# Outward shift of the neighbours, gap between filled and empty levels and maximum shift of a host atom of point defects in crystals that contain indium

Table 1 lists the outward shift of the neighbours, gap between filled and empty levels and maximum shift of a host atom of 13 point defects in crystals that contain indium, calculated at the PBE level with VASP.

| crystal | crystal structure | defect | mean outward shift of neighbours (Å) | gap between filled and empty levels (eV) | max. shift of a host atom (Å) |
|---|---|---|---|---|---|
| Ga4InAs2P3 | R3m | In-on-Ga antisite (site 2 of 4), cell of 30 atoms | 0.13 | 0.140 | 0.139 |
| InSb | wurtzite | In-on-Sb antisite, cell of 36 atoms | -0.01 | 0.000 | 0.067 |
| AlGaIn2O6 | P-6m2 | Ga-on-In antisite, cell of 30 atoms | -0.13 | 1.529 | 0.131 |
| Al5Ga2InN8 | P-42m | Ga-on-Al antisite (site 2 of 2), cell of 32 atoms | 0.05 | 2.294 | 0.054 |
| InGaZnO4 | R3m | In-on-Ga antisite, cell of 28 atoms | 0.13 | 1.016 | 0.154 |
| Ga2In3Sb2As3 | R3m | In-on-Sb antisite (next to 3 Ga and 1 In), cell of 30 atoms | -0.03 | 0.000 | 0.044 |
| In5SbAs4 | I-4 | Sb-on-As antisite, cell of 30 atoms | 0.13 | 0.000 | 0.139 |
| GaInO3 | R-3 | In-on-Ga antisite, cell of 40 atoms | 0.12 | 1.476 | 0.154 |
| AlGa3InN5 | Cm | Ga vacancy (site 3 of 3), cell of 29 atoms | 0.23 | 0.220 | 0.238 |
| AlGaIn2N4 | P3m1 | In-on-Ga antisite, cell of 32 atoms | 0.13 | 0.414 | 0.137 |
| AlIn3SbP3 | Amm2 | In-on-Sb antisite, cell of 32 atoms | 0.01 | 0.000 | 0.158 |
| AlInBiSb | R3m | In-on-Sb antisite, cell of 28 atoms | -0.01 | 0.000 | 0.121 |
| Sc3AlInN5 | Imm2 | Sc vacancy (site 1 of 3), cell of 29 atoms | 0.18 | 0.000 | 0.196 |

Comparing the gap between filled and empty levels with the maximum shift of a host atom across the table reveals no clear trend. A mean gap between filled and empty levels of 1.340 eV is found for the 3 crystals that contain oxygen, and one of 0.307 eV for all others.